Calculated with PBE in SIESTA 5.4.2: maximum zone-centre phonon frequency without LO shift, volume per atom and minimum optical phonon frequency of 7 crystals of space group P-6m2.

| crystal | max. phonon at Γ, no LO shift (cm⁻¹) | volume per atom (Å³) | min. optical phonon at Γ (cm⁻¹) |
|---|---|---|---|
| LiIr6P4 | 468.13 | 14.3 | -56 |
| TiNb2N3 | 607.08 | 10.6 | 162 |
| TaAlW | 252.61 | 17.0 | -176 |
| BaPtPb | 123.19 | 31.3 | 48 |
| BaAgBi | 131.38 | 34.7 | 37 |
| VRuN2 | 605.43 | 9.4 | -160 |
| BaHgBi | 100.36 | 36.4 | -38 |

Mostly, the maximum zone-centre phonon frequency without LO shift is lower in crystals whose volume per atom is larger. The tendency does not always hold. For TiNb2N3, the volume per atom is larger than for VRuN2 (10.6 Å³ against 9.4 Å³), and still its maximum zone-centre phonon frequency without LO shift is higher (607.08 cm⁻¹ against 605.43 cm⁻¹). Imaginary frequencies appear in the table as negative values. Where one occurs, the structure is not stable as given.